Table 1 lists the density, mean nearest-neighbour distance and density of states near the Fermi level of 11 crystals of four elements, calculated at the PBE level with GPAW 26.7.0. From the formula alone, the mean atomic mass is fixed, so it is not a computed result.

| crystal | density (g/cm³) | mean atomic mass (u) | mean nearest-neighbour distance (Å) | DOS within 0.2 eV of the Fermi level (states/eV per atom) |
|---|---|---|---|---|
| LiY3Cd2Pd2 (R-3m) | 6.17 | 89 | 2.90 | 0.854 |
| TaNiSi2Ge2 (F222) | 8.15 | 74 | 2.70 | 0.615 |
| NbSi3Ge3C (R3m) | 4.51 | 51 | 2.13 | 0.496 |
| BaNaZn2Ge2 (P-6m2) | 5.02 | 73 | 2.81 | 0.463 |
| HgPb2Te2Se (I4mm) | 8.21 | 158 | 3.06 | 0.434 |
| Na2Ta2P3Cl3 (Amm2) | 4.85 | 61 | 2.60 | 0.395 |
| Y2NiSnS6 (P-6m2) | 3.88 | 55 | 2.46 | 0.318 |
| Ni2PdPtGe4 (Pm) | 9.62 | 89 | 2.44 | 0.303 |
| AlSnAsSe (P4/mmm) | 5.42 | 75 | 2.83 | 0.263 |
| MgCuPCl (Pmm2) | 2.80 | 39 | 2.33 | 0.258 |
| Li4Mg2SnPb (R-3m) | 4.35 | 50 | 2.90 | 0.230 |

Of all entries, Ni2PdPtGe4 has the highest density (9.62 g/cm³) and MgCuPCl the lowest (2.80 g/cm³). A higher mean atomic mass is, for most entries, accompanied by a higher density. Exceptions do occur. LiY3Cd2Pd2 has a higher mean atomic mass than TaNiSi2Ge2 (89 u against 74 u), yet its density is lower (6.17 g/cm³ against 8.15 g/cm³). The lower density of LiY3Cd2Pd2 compared with TaNiSi2Ge2, despite its heavier atoms, follows from its volume per atom of 23.94 Å³ against 14.98 Å³. As density equals mean atomic mass divided by volume per atom, the larger volume accounts for the difference. For TaNiSi2Ge2 and AlSnAsSe, the mean atomic mass is nearly identical (74 u, 75 u), while the density differs clearly (8.15 g/cm³, 5.42 g/cm³).